## Calculated band gaps of crystals of two elements

In this round I calculated band gaps for 8 crystals of two elements using VASP with MS2, and I list the values here. The starting point was a set of structures relaxed earlier with r2SCAN. The mean atomic mass in the table is not a calculated result. It follows directly from the formula of each crystal.

```
crystal           mean atomic mass (u)  band gap (eV)
Zr3Bi (P6_3/mmc)                 120.7            0.0
TiW (R-3m)                       115.9            0.0
In4Br7 (R-3m)                     92.6            2.5
Ga4Br7 (R-3m)                     76.2            2.3
Cu4Ru (R-3m)                      71.1            0.0
Al4Br7 (R-3m)                     60.7            2.7
TiO2 (rutile)                     26.6            2.2
Si7C (Amm2)                       26.1            0.0
```

In this table, the band gap and the mean atomic mass show no clear connection. The band gap shows no steady direction along Al4Br7 2.7 eV, Ga4Br7 2.3 eV, In4Br7 2.5 eV, where one element is replaced by the next one down its group.